Calculated maximum atomic spin moment and substitution energy for aluminium-doped crystals

Below are 12 aluminium-doped crystals, each with its maximum atomic spin moment and substitution energy as calculated with PBE in VASP.

<table>
<tr><th>crystal</th><th>crystal structure</th><th>defect</th><th>max. spin moment of an atom (μB)</th><th>substitution energy (eV)</th></tr>
<tr><td>KMn2As2</td><td>I4/mmm</td><td>Al-doped, cell of 25 atoms</td><td>3.232</td><td>-0.4</td></tr>
<tr><td>FeCu2GeS4</td><td>I-42m</td><td>Al-doped, cell of 32 atoms</td><td>3.211</td><td>-1.8</td></tr>
<tr><td>Fe9Co7</td><td>Pm-3m</td><td>Al-doped, cell of 32 atoms</td><td>2.756</td><td>-0.3</td></tr>
<tr><td>Co2SiO4</td><td>spinel</td><td>Al-doped, cell of 28 atoms</td><td>2.665</td><td>-0.1</td></tr>
<tr><td>FeCoNi</td><td>I4mm</td><td>Al-doped, cell of 27 atoms</td><td>2.596</td><td>-1.0</td></tr>
<tr><td>VFeB2</td><td>Amm2</td><td>Al-doped, cell of 28 atoms</td><td>1.787</td><td>0.8</td></tr>
<tr><td>Fe</td><td>I4/mmm</td><td>Al-doped, cell of 32 atoms</td><td>1.700</td><td>-0.7</td></tr>
<tr><td>Co</td><td>fcc</td><td>Al-doped, cell of 27 atoms</td><td>1.646</td><td>-0.9</td></tr>
<tr><td>Ni2SiO4</td><td>spinel</td><td>Al-doped, cell of 28 atoms</td><td>1.534</td><td>-4.2</td></tr>
<tr><td>GaRu3</td><td>P6_3/mmc</td><td>Al-doped, cell of 24 atoms</td><td>0.241</td><td>-0.7</td></tr>
<tr><td>SiO2</td><td>R32</td><td>Al-doped, cell of 27 atoms</td><td>0.158</td><td>2.4</td></tr>
<tr><td>Mg2SiSnN4</td><td>I-4</td><td>Al-doped, cell of 32 atoms</td><td>0.072</td><td>-1.2</td></tr>
</table>

The substitution energy ranges from -4.2 eV for Al-doped Ni2SiO4 up to 2.4 eV for Al-doped SiO2. Sorting by substitution energy does not bring the maximum atomic spin moment into any clear order. These are neutral defects. Atoms removed or added are exchanged with the pure elements.